Below you'll find 6 crystals that contain aluminium with their elastic constant C44, Debye temperature, volume per atom and electron–phonon coupling constant. These are calculated values. The method was PBEsol, run in the unnamed code.

| crystal | structure | C44 (GPa) | elastic Debye temperature (K) | volume per atom (Å³) | electron–phonon coupling λ |
|---|---|---|---|---|---|
| AlCuAg | half-Heusler | 7.7 | 156.04 | 16.52 | 0.48 |
| AlCuRh | half-Heusler | 5.9 | 131.31 | 14.79 | 0.56 |
| SrAl2 | cubic Laves | 41.7 | 395.04 | 22.89 | 0.41 |
| Nb2Al3Ni | P6_3/mmc | 112.0 | 577.78 | 14.59 | 0.13 |
| TiAl3 | I4/mmm | 98.0 | 679.91 | 15.56 | 0.16 |
| Ta2AlC | R3m | 153.5 | 454.47 | 14.12 | 0.31 |

Crystals with a larger electron–phonon coupling constant mostly have a lower Debye temperature. It is a tendency, not a strict rule. Compare TiAl3 with Nb2Al3Ni. TiAl3 has the larger electron–phonon coupling constant of the two, 0.16 against 0.13. Its Debye temperature is still higher, 679.91 K against 577.78 K.